This covers 7 crystals of three elements. For each one the table gives mean nearest-neighbour distance and minimum optical phonon frequency, calculated with PET-OMat-S in UPET.

| crystal | structure | mean nearest-neighbour distance (Å) | min. optical phonon at Γ (cm⁻¹) |
|---|---|---|---|
| InNiSn | Amm2 | 2.75 | 56 |
| CaPd2As2 | I4/mmm | 2.68 | 31 |
| SrVP2 | Cmce | 2.46 | -35 |
| CoSnF6 | Fm-3m | 2.00 | -56 |
| TiZnN2 | P3m1 | 2.00 | -87 |
| SrTiO3 | P6_3/mmc | 2.10 | -100 |
| WSbO4 | I4_1/a | 1.99 | -166 |

Minimum optical phonon frequency and mean nearest-neighbour distance tend to go together. Where the minimum optical phonon frequency is higher, the mean nearest-neighbour distance is usually larger too. CoSnF6 and SrTiO3 go against this. CoSnF6 has the higher minimum optical phonon frequency of the two (-56 cm⁻¹ against -100 cm⁻¹), but its mean nearest-neighbour distance is smaller: 2.00 Å against 2.10 Å. In the phonon table, a negative frequency stands for an imaginary one. It means the structure is not stable in this form.